The band gaps of crystals of space group I4/mmm that contain oxygen from calculation

The table lists the band gaps of 6 crystals of space group I4/mmm that contain oxygen, calculated with PBE+D3(BJ) in VASP. Prior to these calculations, the structures were relaxed with PBEsol. The column for mean atomic mass followed from the composition alone and did not depend on the calculations. Band gaps calculated with PBE+D3(BJ) are usually smaller than measured ones.

```
crystal    band gap (eV)  mean atomic mass (u)
Ba8As4H2O           0.56                    94
Bi2SO2              0.84                    96
Li3SbO4             1.98                    26
Ba2PbO4             1.45                    78
Ba8P4H2O            0.58                    83
Ba8Bi4H2O           0.45                   130
```

- A larger band gap was, as a rule, accompanied by a lower mean atomic mass.
- The comparison of Bi2SO2 with Ba8As4H2O ran counter to this: a band gap of 0.84 eV against 0.56 eV came with a mean atomic mass of 96 u against 94 u, so the mean atomic mass of Bi2SO2 was higher.
- For the 3 crystals that contain hydrogen, the mean band gap came to 0.53 eV. For the remaining crystals it came to 1.42 eV.
- Among these crystals, the band gap was largest for Li3SbO4, with 1.98 eV, and smallest for Ba8Bi4H2O, with 0.45 eV.